Table: mean nearest-neighbour distance and surface energy of films with (001) faces

Calculations with PET-MAD-S 1.6 in UPET gave the mean nearest-neighbour distance and surface energy listed here. The table holds 17 films with (001) faces.

```
crystal,crystal structure,film,mean nearest-neighbour distance (Å),surface energy (J/m²)
TiAl(001),C2/m,17.3 Å,2.70,2.652
NaTl(001),Fd-3m,7.5 Å,3.25,0.439
TiMo(001),P2_1/m,20.2 Å,2.61,2.653
W3Mo4(001),C2/m,10.5 Å,2.62,3.357
In2MoO6(001),P4_2/mnm,4.8 Å,1.96,1.618
Au(001),bcc,11.6 Å,2.81,1.224
Ti2N(001),rutile,4.6 Å,1.95,2.995
YAsO4(001),I4_1/a,5.6 Å,1.79,0.891
TaGe2(001),Fddd,4.4 Å,2.63,1.636
Al2CuAg2(001),Immm,20.4 Å,2.63,1.236
SnS2(001),Fd-3m,10.5 Å,2.52,0.416
LiAlO2(001),P4_12_12,11.0 Å,1.76,1.828
HfWO4(001),P2_1,10.4 Å,2.00,2.312
CuAu2(001),C2/c,4.6 Å,2.69,0.958
AgAu4(001),C2/m,12.3 Å,2.83,1.005
HfVGe(001),I4/mmm,21.6 Å,2.64,1.925
RuSe2(001),Pa-3,8.9 Å,2.40,1.067
```

W3Mo4(001) has the highest surface energy, at 3.357 J/m². SnS2(001) has the lowest, at 0.416 J/m². Sorting by surface energy gives no clear order in mean nearest-neighbour distance. The two look unrelated in this set. The surface energy of In2MoO6(001) is 1.618 J/m². For TaGe2(001), it is 1.636 J/m², nearly the same. But the mean nearest-neighbour distance values are 1.96 Å and 2.63 Å. Consider the 3 crystals that contain titanium. On average their surface energy is 2.767 J/m². The remaining crystals average 1.422 J/m².